For each of 7 sheets that contain molybdenum, the table lists the layer spacing, mean nearest-neighbour distance and energy above the bulk. These are computed values, obtained with vdW-DF-cx as implemented in SIESTA.

```
crystal	form	layer spacing (Å)	mean nearest-neighbour distance (Å)	energy above the bulk (J/m²)
ZrMo2O8	3 layers	5.7285	1.798	0.52
VWMoS6	2 layers	5.9065	2.381	0.53
MoO3	2 layers	7.0845	1.779	0.36
NbMoSe4	2 layers	6.3469	2.570	0.47
WMoS4	2 layers	6.1100	2.411	0.46
MoTe2	2 layers	7.0238	2.744	0.40
MoTeSe	3 layers	6.7671	2.624	0.42
```

Crystals with a higher energy above the bulk mostly have a smaller layer spacing. Compare VWMoS6 with ZrMo2O8. The energy above the bulk of VWMoS6 is higher (0.53 J/m² against 0.52 J/m²), while its layer spacing is larger (5.9065 Å against 5.7285 Å), contrary to the tendency. Of the crystals in the table, VWMoS6 has the highest energy above the bulk (0.53 J/m²) and MoO3 the lowest (0.36 J/m²).